The table covers 11 films with (001) faces that contain oxygen. Each row gives surface energy, electron affinity and band gap as calculated with PBEsol, using SIESTA 5.4.2.

| crystal | crystal structure | film | surface energy (J/m²) | electron affinity (eV) | band gap (eV) |
|---|---|---|---|---|---|
| SiO2(001) | P4_12_12 | 5.3 Å | 2.12 | 4.469 | 3.421 |
| YTaO4(001) | P2_1 | 15.9 Å | 1.98 | 0.371 | 3.041 |
| Al4GeO8(001) | C2/m | 22.7 Å | 1.95 | 4.745 | 1.986 |
| SiGeO4(001) | P2_1/c | 7.0 Å | 1.94 | 4.238 | 2.833 |
| Al2Ga2SiO8(001) | C2/m | 14.9 Å | 1.76 | 4.957 | 1.661 |
| Ta2O5(001) | C2/c | 5.4 Å | 1.71 | 4.749 | 2.604 |
| AlGaO3(001) | C2/m | 11.1 Å | 1.54 | 4.849 | 1.849 |
| LaScO3(001) | Pnma | 5.6 Å | 1.32 | 2.039 | 3.447 |
| NaTaO3(001) | Pnma | 10.9 Å | 1.19 | 3.355 | 2.846 |
| ZrO2(001) | Pnma | 4.8 Å | 0.87 | 2.431 | 3.252 |
| TiO2(001) | C2/m | 6.3 Å | 0.65 | 4.239 | 2.526 |

The band gap ranges from 1.661 eV for Al2Ga2SiO8(001) up to 3.447 eV for LaScO3(001). On the whole, the band gap falls as the electron affinity rises: where the electron affinity is larger, the band gap tends to be smaller. Against this tendency, SiO2(001) has a larger electron affinity than NaTaO3(001) (4.469 eV against 3.355 eV) and yet a larger band gap (3.421 eV against 2.846 eV). Of the crystals in the table, 3 contain aluminium. Their mean band gap is 1.832 eV, against 2.996 eV for the others.